For 9 films that contain nickel, the table gives the work function, surface energy and density of states near the Fermi level calculated with PBEsol in VASP 6.6.1.

| crystal | crystal structure | film | work function (eV) | surface energy (J/m²) | DOS within 0.2 eV of the Fermi level (states/eV per atom) |
|---|---|---|---|---|---|
| NiSi(100) | Pmmn | 8.8 Å | 4.84 | 1.802 | 0.400 |
| In4NiAg(100) | I422 | 13.3 Å | 4.03 | 0.701 | 0.470 |
| Al2Ni(001) | Immm | 8.0 Å | 4.19 | 1.680 | 0.521 |
| Li2InNi(110) | F-43m | 8.7 Å | 3.97 | 1.044 | 0.550 |
| CoNiB2(010) | Amm2 | 7.2 Å | 5.10 | 3.166 | 0.593 |
| TiAl6Ni(010) | C2/m | 9.8 Å | 4.28 | 1.463 | 0.600 |
| CoNiSi2(010) | Pmc2_1 | 5.7 Å | 4.39 | 3.321 | 0.746 |
| Fe2Ni3Pt(110) | P4/mmm | 7.3 Å | 4.89 | 2.409 | 1.115 |
| NiCu2(100) | Immm | 5.0 Å | 4.60 | 2.192 | 1.147 |

In most cases, the crystals whose surface energy is higher also have a larger work function. One exception is CoNiSi2(010): its surface energy is higher than that of NiSi(100) (3.321 J/m² against 1.802 J/m²), yet its work function is smaller (4.39 eV against 4.84 eV). The largest work function in the table belongs to CoNiB2(010) (5.10 eV), the smallest to Li2InNi(110) (3.97 eV).